**Computed density and mean nearest-neighbour distance of crystals of two elements**

For 11 crystals of two elements I computed density and mean nearest-neighbour distance at the HSEsol+SOC level in the unnamed plane-wave code. The table gives the values. The column with the mean atomic mass comes from the formulas, not from the calculations.

```
crystal             density (g/cm³)  mean nearest-neighbour distance (Å)  mean atomic mass (u)
Ir3Ru (Imm2)                   20.7                                2.656                 169.4
AlPt3 (I4/mcm)                 17.8                                2.629                 153.1
AgPt (P4/nmm)                  16.1                                2.760                 151.5
VPt2 (Immm)                    17.6                                2.660                 147.0
IrRu (C2/m)                    18.2                                2.629                 146.6
IrRu3 (Imm2)                   15.6                                2.617                 123.9
InAg7 (Fm-3m)                  10.4                                2.902                 108.7
VPd2 (Immm)                    10.7                                2.654                  87.9
V5Mo3 (P4/mmm)                  8.4                                2.593                  67.8
Zn3Al (Cu3Au type)              6.2                                2.772                  55.8
AlCu3 (Cu3Au type)              7.5                                2.575                  54.4
```

Within this set, the mean nearest-neighbour distance does not follow the mean atomic mass in any recognizable manner. I find the largest mean nearest-neighbour distance for InAg7 (2.902 Å) and the smallest for AlCu3 (2.575 Å).